VASP calculations at the PBEsol level provide the volume per atom and density listed here for 7 crystals that contain calcium. The mean atomic mass is not a calculated result but follows from the formula.

```
crystal,volume per atom (Å³),mean atomic mass (u),density (g/cm³)
CaRhO3 (Cmcm),11.0,38,5.79
CaLiNbPbO6 (F-43m),13.4,44,5.50
Ca4SnPbO8 (P2/m),13.3,44,5.47
SrCaZr2O6 (P4/mmm),14.0,41,4.83
CaSi2Ge2 (P-3m1),20.7,48,3.87
Cs3Ca2Cl7 (I4/mmm),32.9,61,3.06
K3Ca2Cl7 (I4/mmm),30.5,37,2.02
```

Where the volume per atom is larger, the density tends to be lower. One exception is CaLiNbPbO6: its volume per atom is larger than that of Ca4SnPbO8 (13.4 Å³ against 13.3 Å³), yet its density is higher (5.50 g/cm³ against 5.47 g/cm³). Dividing the mean atomic mass in u by the volume per atom in Å³ and multiplying by 1.6605 yields the density in g/cm³. The largest volume per atom in the table belongs to Cs3Ca2Cl7 (32.9 Å³), the smallest to CaRhO3 (11.0 Å³). Volume per atom averages 12.9 Å³ among the 4 crystals that contain oxygen and 28.0 Å³ among the others.